**Calculated band gap and maximum atomic spin moment of crystals that contain molybdenum**

Using VASP at the HSE06 level, I obtained the band gap and maximum atomic spin moment for 10 crystals that contain molybdenum, as tabulated below. For the crystal structures, I relied on a prior relaxation performed with PBEsol. Unlike the other columns, the mean atomic mass requires no calculation and is derived from the formula alone.

| crystal | structure | band gap (eV) | max. spin moment of an atom (μB) | mean atomic mass (u) |
|---|---|---|---|---|
| Ba2NiMoO6 | Fm-3m | 3.160 | 1.734 | 53 |
| BaSrNiMoO6 | F-43m | 3.029 | 1.725 | 48 |
| Sr2NiMoO6 | Fm-3m | 2.868 | 1.714 | 43 |
| CdMoF6 | R-3 | 2.304 | 1.729 | 40 |
| V2WMoO10 | P-4 | 2.097 | 0.988 | 39 |
| Ba2MnMoO6 | Fm-3m | 0.492 | 4.441 | 52 |
| AlMo4S8 | F-43m | 0.000 | 0.239 | 51 |
| WMoO5 | C2/m | 0.000 | 1.081 | 51 |
| NbVWMoO10 | Pmm2 | 0.000 | 0.923 | 42 |
| Ba2CuMoSe6 | I4/m | 0.000 | 1.489 | 91 |

A larger band gap mostly goes along with a larger maximum atomic spin moment in this set. Compare BaSrNiMoO6 and Ba2MnMoO6. The band gap of BaSrNiMoO6 is larger (3.029 eV against 0.492 eV), but its maximum atomic spin moment is smaller (1.725 μB against 4.441 μB), contrary to the tendency.